**Crystals of three elements, calculated mean nearest-neighbour distance, density and formation energy**

Table lists 10 crystals of three elements with mean nearest-neighbour distance, density and formation energy, calculated with PBEsol in VASP. Mean atomic mass: taken from the formula, not computed.

| crystal | mean nearest-neighbour distance (Å) | mean atomic mass (u) | density (g/cm³) | formation energy (eV/atom) |
|---|---|---|---|---|
| B5As2N3 (R3m) | 1.6690 | 25 | 4.65 | -0.142 |
| GaAlN2 (I4_1/amd) | 2.0356 | 31 | 5.84 | -0.775 |
| CaWO3 (cubic perovskite) | 2.1308 | 54 | 7.41 | -2.375 |
| RuSbS (P2_1/c) | 2.4022 | 85 | 7.82 | -0.531 |
| Al7InP8 (P-3m1) | 2.5096 | 34 | 3.46 | -0.320 |
| LaCoSi (P4/nmm) | 2.5404 | 75 | 6.55 | -0.731 |
| CuPd2Ge (Heusler) | 2.6091 | 87 | 10.60 | -0.346 |
| ZnAlGe (P4mm) | 2.6602 | 55 | 5.26 | 0.177 |
| MnFe2Pt5 (I4/mmm) | 2.7023 | 143 | 16.86 | -0.188 |
| Cd2PbTe3 (Imm2) | 2.8569 | 136 | 5.93 | -0.263 |

Of all entries, Cd2PbTe3 has the largest mean nearest-neighbour distance and B5As2N3 the smallest (2.8569 Å and 1.6690 Å). Crystals with a higher mean atomic mass mostly have a larger mean nearest-neighbour distance as well. RuSbS and ZnAlGe go against the trend. Mean atomic mass: 85 u and 55 u. Mean nearest-neighbour distance: 2.4022 Å and 2.6602 Å, so the mean nearest-neighbour distance of RuSbS is smaller.